Calculated formation energy, density and mean nearest-neighbour distance of crystals that contain hafnium

This table covers 14 crystals that contain hafnium. Their formation energy, density and mean nearest-neighbour distance were obtained from calculations with MACE-MPA-0 in MACE 0.3.16. Mean atomic masses in the table follow from the formulas and are not outputs of the calculations. Calculations of this kind do not establish whether all of these crystals can be synthesized, and some of them exist only as theoretical structures.

\begin{tabular}{lrrrr}
\hline
crystal & formation energy (eV/atom) & mean atomic mass (u) & density (g/cm³) & mean nearest-neighbour distance (Å) \\
\hline
Hf2PC (R-3m) & -1.1186 & 100.0 & 11.05 & 2.41 \\
Hf4WSi5 (R-3m) & -0.3634 & 103.8 & 9.44 & 2.62 \\
Hf3TaNbMn (R3m) & 0.1925 & 144.0 & 12.54 & 2.58 \\
HfSi2GeO8 (Immm) & -2.6546 & 36.3 & 6.31 & 1.84 \\
HfTiRuN3 (P3m1) & -1.0454 & 61.6 & 9.80 & 2.11 \\
HfRu2PbO6 (P4/mmm) & -1.2755 & 68.4 & 9.34 & 2.11 \\
HfTi2CN2 (P3m1) & -1.5079 & 52.4 & 8.24 & 2.17 \\
HfVP2 (Imm2) & -0.9181 & 72.8 & 7.76 & 2.48 \\
Hf2GeO6 (Immm) & -2.8030 & 58.4 & 9.37 & 2.11 \\
Hf2SnPb3O9 (P4/mmm) & -2.3070 & 82.8 & 9.65 & 2.24 \\
HfSnO4 (P-42\_1m) & -2.7309 & 60.2 & 7.91 & 2.09 \\
HfSnO4 (R-3m) & -2.6149 & 60.2 & 9.05 & 2.19 \\
ZrHf2GeO8 (R3m) & -2.9846 & 54.1 & 8.44 & 2.13 \\
HfNiSi2 (Pmn2\_1) & -0.5622 & 73.3 & 8.68 & 2.45 \\
\hline
\end{tabular}

The density ranges from 6.31 g/cm³ for HfSi2GeO8 to 12.54 g/cm³ for Hf3TaNbMn. Crystals with a higher density generally have a higher mean atomic mass as well. Hf2GeO6 has a higher density than HfVP2 (9.37 g/cm³ against 7.76 g/cm³), yet its mean atomic mass is lower, at 58.4 u against 72.8 u. The lower density of HfVP2 compared with Hf2GeO6 follows entirely from its larger volume per atom, 15.595 Å³ against 10.345 Å³, which outweighs its heavier atoms. HfTiRuN3 is a further exception when compared with HfNiSi2. Its density is higher, 9.80 g/cm³ versus 8.68 g/cm³, but its mean atomic mass is lower, 61.6 u versus 73.3 u. Density is mean atomic mass divided by volume per atom, so the larger volume per atom of HfNiSi2, 14.027 Å³ against 10.430 Å³ for HfTiRuN3, makes it the less dense of the two despite its heavier atoms. A mean density of 8.04 g/cm³ applies to the 3 crystals that contain germanium, while the rest average 9.41 g/cm³.